Calculated effective electron mass, effective hole mass and band gap for 6 crystals of four elements are tabulated here. Method: WC, program: FLEUR. Before these runs, all structures were relaxed using PBEsol. Only the mean atomic mass is not computed here. It is derived from the formula.

| crystal | structure | electron mass (mₑ) | hole mass (mₑ) | band gap (eV) | mean atomic mass (u) |
|---|---|---|---|---|---|
| Ti4PdPt3Sn4 | P-43m | 1.32 | 0.777 | 0.8 | 113 |
| Lu2GaInO6 | P-3m1 | 0.22 | 0.560 | 1.1 | 63 |
| BaTi2SnO6 | Amm2 | 1.00 | 0.998 | 1.2 | 45 |
| YSc4InN6 | Cm | 0.30 | 0.482 | 0.5 | 39 |
| Sc6GaInN8 | C2/m | 0.28 | 0.328 | 0.6 | 35 |
| YScAl2N4 | P4/mmm | 0.27 | 0.274 | 0.4 | 30 |

The band gap ranges from 0.4 eV for YScAl2N4 to 1.2 eV for BaTi2SnO6. As a rule, though not without exceptions, a crystal with a larger effective hole mass also has a larger band gap. Not every pair follows this. For Ti4PdPt3Sn4 the effective hole mass is 0.777 mₑ, for Lu2GaInO6 it is 0.560 mₑ, yet the band gap of Ti4PdPt3Sn4, at 0.8 eV, is smaller than the 1.1 eV of Lu2GaInO6.